Substitution energy and change in volume per atom of point defects in crystals that contain antimony

For 11 point defects in crystals that contain antimony, PBE calculations in VASP 6.6.1 yield the substitution energy and change in volume per atom shown in the table.

```
crystal      crystal structure                      defect  substitution energy (eV)  change in volume (%)
Fe2BiSbO6                   R3  Pb-doped, cell of 40 atoms                     1.590                 8.008
Ga3Sb2As                  P3m1  Cd-doped, cell of 24 atoms                     0.729                 1.147
Al6SbAs4P                   Cm  Ge-doped, cell of 24 atoms                     1.412                 0.637
Ga2SbAs                   Pmm2   S-doped, cell of 24 atoms                     0.181                 0.621
Ta3Sb                    Pm-3n  Pb-doped, cell of 32 atoms                     1.471                 0.522
Ga3SbP2                   P3m1  Ge-doped, cell of 36 atoms                     1.006                 0.226
AlGa2In2Sb5                 Cm  Hg-doped, cell of 30 atoms                     0.666                −0.386
GaInSb2                    R3m  Hg-doped, cell of 28 atoms                     0.670                −0.463
In4SbAsP2                  R3m  Mg-doped, cell of 32 atoms                    −0.545                −0.831
Al5Sb2As2P                  Cm   S-doped, cell of 30 atoms                     0.325                −0.862
Al2SbAs                   P3m1  Ge-doped, cell of 36 atoms                     0.556                −1.460
```

Crystals with a higher substitution energy mostly have a larger change in volume per atom as well. Hg-doped GaInSb2 and S-doped Ga2SbAs go the other way. Hg-doped GaInSb2 has the higher substitution energy, 0.670 eV against 0.181 eV, and still its change in volume per atom is smaller, −0.463 % against 0.621 %. Pb-doped Fe2BiSbO6 has the highest substitution energy in the table, at 1.590 eV, and Mg-doped In4SbAsP2 the lowest, at −0.545 eV. Crystals that contain indium, 3 in all, average 0.264 eV in substitution energy, against 0.909 eV for the remainder.